Runs with PET-OMat-S in UPET give the Poisson's ratio, elastic constant C13 and Young's modulus of 11 crystals that contain sodium shown below.

\begin{tabular}{lrrr}
\hline
crystal & Poisson's ratio & C13 (GPa) & Young's modulus (GPa) \\
\hline
NaHgCl2 (P4/mmm) & 0.41 & 25.57 & 13.8 \\
Na2Ta3MnO8 (R3m) & 0.37 & 67.21 & 90.7 \\
Na4PdPt (R-3m) & 0.34 & 16.31 & 20.1 \\
NaGaS2 (I-42d) & 0.33 & 31.13 & 36.2 \\
NaVCuN2 (P-4m2) & 0.31 & 28.62 & 87.2 \\
NaNbO3 (R3c) & 0.31 & 56.13 & 114.7 \\
Na3Bi (P6\_3/mmc) & 0.26 & 4.68 & 24.1 \\
KNaLi2Se2 (P4mm) & 0.26 & 17.61 & 33.2 \\
NaZnAs (P4/nmm) & 0.25 & 19.20 & 50.5 \\
NaBiSeS (R3m) & 0.25 & 21.79 & 55.8 \\
NaSi5 (P-42\_1m) & 0.23 & 30.52 & 113.5 \\
\hline
\end{tabular}

Crystals with a higher Young's modulus tend to have a higher elastic constant C13 as well. Compare KNaLi2Se2 with NaHgCl2: the Young's modulus of KNaLi2Se2 is higher at 33.2 GPa (against 13.8 GPa), but its elastic constant C13 of 17.61 GPa is lower than the 25.57 GPa of NaHgCl2. Compare also NaVCuN2 with NaGaS2: the higher Young's modulus belongs to NaVCuN2 at 87.2 GPa, against 36.2 GPa for NaGaS2, yet NaVCuN2 has the lower elastic constant C13, 28.62 GPa against 31.13 GPa. At the top in elastic constant C13 stands Na2Ta3MnO8 with 67.21 GPa, at the bottom Na3Bi with 4.68 GPa.